The table lists 10 point defects in crystals that contain indium with their maximum atomic spin moment and gap between filled and empty levels, calculated with LDA in GPAW. All structures were taken after a relaxation with PBEsol.

| crystal | crystal structure | defect | max. spin moment of an atom (μB) | gap between filled and empty levels (eV) |
|---|---|---|---|---|
| GaInN2 | P3m1 | In vacancy (site 1 of 3), cell of 35 atoms | 0.26 | 0.00 |
| InAlN2 | R3m | Pb-doped, cell of 28 atoms | 0.10 | 0.00 |
| GaInCu2Se4 | I-4 | Ni-doped, cell of 32 atoms | 0.61 | 0.00 |
| Al2GaInO6 | Cm | Al vacancy (6-fold site), cell of 29 atoms | 0.39 | 0.00 |
| AlGa2InO6 | R3 | Pb-doped, cell of 40 atoms | 0.20 | 0.00 |
| GaInO3 | Cm | In vacancy (4-fold site), cell of 29 atoms | 0.46 | 0.03 |
| InF3 | R-3c | Pb-doped, −1.5% biaxial strain in the (0001) plane, cell of 32 atoms | 0.27 | 0.04 |
| Al2Ga3InN6 | P3m1 | Mn-doped, cell of 36 atoms | 3.35 | 0.11 |
| In2Si2O7 | C2/m | Bi-doped, cell of 33 atoms | 0.17 | 0.14 |
| Ga5InN6 | R3 | Ga vacancy (site 2 of 3), cell of 23 atoms | 0.27 | 0.15 |

Knowing the maximum atomic spin moment of a crystal in this table says little about its gap between filled and empty levels. The maximum atomic spin moment ranges from 0.10 μB for Pb-doped InAlN2 to 3.35 μB for Mn-doped Al2Ga3InN6.